**Shear modulus, band gap, electronic permittivity and elastic constant C33 for a set of crystals that contain caesium**

The table lists the shear modulus, band gap, electronic permittivity and elastic constant C33 of 9 crystals that contain caesium. All values were calculated with PBEsol in VASP.

| crystal | structure | shear modulus (GPa) | band gap (eV) | electronic relative permittivity | C33 (GPa) |
|---|---|---|---|---|---|
| Cs3AgO | P6_3/mmc | 3.98 | 1.483 | 5.45 | 26.45 |
| Cs2TiAg2Se4 | P4_2/mcm | 13.88 | 1.228 | 5.67 | 35.66 |
| CsGaF4 | I-4m2 | 7.44 | 5.650 | 2.10 | 22.63 |
| CsLaTe2 | R-3m | 14.38 | 1.502 | 6.34 | 45.33 |
| Cs3I2Br | I4/mmm | 4.76 | 3.860 | 2.80 | 26.54 |
| Cs2HF | R-3m | 9.14 | 3.142 | 2.78 | 25.75 |
| CsLiS | P4/nmm | 15.15 | 2.483 | 4.37 | 26.50 |
| CsYSe2 | R-3m | 23.21 | 1.652 | 5.83 | 76.99 |
| CsNaI2O8 | R-3m | 6.22 | 2.321 | 2.79 | 33.31 |

- The electronic permittivity was highest for CsLaTe2 and lowest for CsGaF4, with values of 6.34 and 2.10.
- In most pairs of crystals, the one with the higher elastic constant C33 also had the higher electronic permittivity.
- An example that did not follow was CsNaI2O8 against Cs3AgO. The elastic constant C33 was 33.31 GPa for CsNaI2O8 and 26.45 GPa for Cs3AgO, yet the electronic permittivity of CsNaI2O8 (2.79) was lower than that of Cs3AgO (5.45).
- The elastic constant C33 was about the same for Cs3AgO (26.45 GPa) and Cs3I2Br (26.54 GPa), while the electronic permittivity was not: 5.45 for Cs3AgO, 2.80 for Cs3I2Br.

Since the band gaps were calculated with PBEsol, they are usually smaller than measured ones.